Calculated elastic constant C11, lattice parameter a and elastic constant C13 for crystals of space group P3m1 that contain nitrogen

The table below lists elastic constant C11, lattice parameter a and elastic constant C13 for 17 crystals of space group P3m1 that contain nitrogen, calculated with PET-OMat-S in UPET.

```
crystal	C11 (GPa)	a (Å)	C13 (GPa)
Y2AsN	75.02	4.0764	61
NiSnN2	233.20	3.2817	98
ScAlN2	248.10	3.3442	123
ScAl3Ga2N6	314.69	3.2147	91
GaB3P2N2	316.38	3.0650	48
Al4GaInN6	318.75	3.2092	82
YScAlN3	342.81	3.2075	83
B3P2N	348.36	3.0240	68
TiNbN	371.13	3.0584	124
HfTaAlN3	385.88	3.0602	201
HfCrWN3	390.11	3.1029	212
HfTaNbN3	404.42	3.1659	267
ZrMo2CN2	444.14	3.1212	215
Hf2TiCN2	448.54	3.1865	140
TiMoCN	478.08	2.9298	154
NbVCN	495.76	2.9119	180
Ti4WCN4	510.48	2.9122	111
```

Of all entries, Y2AsN shows the largest lattice parameter a (4.0764 Å) and NbVCN the smallest (2.9119 Å). On the whole, the lattice parameter a falls as the elastic constant C11 rises: where the elastic constant C11 is higher, the lattice parameter a is mostly smaller. For Hf2TiCN2 and B3P2N the order is different: Hf2TiCN2 has the higher elastic constant C11 (448.54 GPa versus 348.36 GPa), while its lattice parameter a (3.1865 Å) is larger than that of B3P2N (3.0240 Å).